Elastic constant C44, volume per atom, lattice parameter c and Young's modulus of crystals of space group I4/m that contain nitrogen

The table listed the elastic constant C44, volume per atom, lattice parameter c and Young's modulus of 10 crystals of space group I4/m that contain nitrogen, calculated with PET-OMAD-S in UPET.

```json
[
  {"crystal": "YIn4N5", "C44 (GPa)": 105, "volume per atom (Å³)": 12.9, "c (Å)": 4.7570, "Young's modulus (GPa)": 236.8},
  {"crystal": "ZrTi4N5", "C44 (GPa)": 109, "volume per atom (Å³)": 9.8, "c (Å)": 4.2942, "Young's modulus (GPa)": 366.2},
  {"crystal": "ZrHf4N5", "C44 (GPa)": 114, "volume per atom (Å³)": 11.4, "c (Å)": 4.5073, "Young's modulus (GPa)": 385.4},
  {"crystal": "Y4HfN5", "C44 (GPa)": 133, "volume per atom (Å³)": 13.5, "c (Å)": 4.7660, "Young's modulus (GPa)": 340.4},
  {"crystal": "Sc4InN5", "C44 (GPa)": 143, "volume per atom (Å³)": 11.4, "c (Å)": 4.5051, "Young's modulus (GPa)": 328.9},
  {"crystal": "HfNb4N5", "C44 (GPa)": 88, "volume per atom (Å³)": 10.8, "c (Å)": 4.3500, "Young's modulus (GPa)": 365.6},
  {"crystal": "YAl4N5", "C44 (GPa)": 136, "volume per atom (Å³)": 9.7, "c (Å)": 4.4184, "Young's modulus (GPa)": 359.9},
  {"crystal": "Hf5CN4", "C44 (GPa)": 133, "volume per atom (Å³)": 11.5, "c (Å)": 4.5138, "Young's modulus (GPa)": 410.4},
  {"crystal": "Sc4AlN5", "C44 (GPa)": 167, "volume per atom (Å³)": 10.6, "c (Å)": 4.4219, "Young's modulus (GPa)": 378.7},
  {"crystal": "Nb4CN4", "C44 (GPa)": 113, "volume per atom (Å³)": 11.3, "c (Å)": 4.2509, "Young's modulus (GPa)": 356.8}
]
```

The largest lattice parameter c was calculated for Y4HfN5, at 4.7660 Å, and the smallest lattice parameter c for Nb4CN4, at 4.2509 Å. The table showed a tendency for crystals of larger volume per atom to have a larger lattice parameter c. The tendency did not hold for Nb4CN4 and YAl4N5. With a larger volume per atom (11.3 Å³ against 9.7 Å³), Nb4CN4 nevertheless had the smaller lattice parameter c of the two (4.2509 Å against 4.4184 Å). Divided into the 3 crystals that contain yttrium and the remaining ones, the table gave mean values of lattice parameter c of 4.6471 Å and 4.4062 Å.